We calculate the band gaps of 10 crystals that contain cadmium with BLYP in SIESTA, and the following table reports the results. Before these calculations, we relax the crystal structures with PBE. Unlike the other columns, the mean atomic mass requires no calculation, since the formula determines it.

| crystal | mean atomic mass (u) | band gap (eV) |
|---|---|---|
| Zn2Cd3HgTe6 (P3m1) | 119.5 | 0.341 |
| CdPbSeS (R3m) | 107.7 | 1.323 |
| MnCd3 (P4/mmm) | 98.0 | 0.000 |
| Cd2HgSeS2 (P3m1) | 94.8 | 0.265 |
| Cd2Sn2TeS3 (Pmmm) | 85.8 | 0.000 |
| ZnCdO2 (Cm) | 52.4 | 0.212 |
| MnCdO2 (C2/m) | 49.8 | 0.000 |
| Cr2CdS4 (spinel) | 49.2 | 0.476 |
| ZnCr4CdS8 (F-43m) | 45.9 | 0.328 |
| Zn4CdO5 (R3m) | 45.4 | 0.317 |

The data reveal no systematic link between the mean atomic mass and the band gap.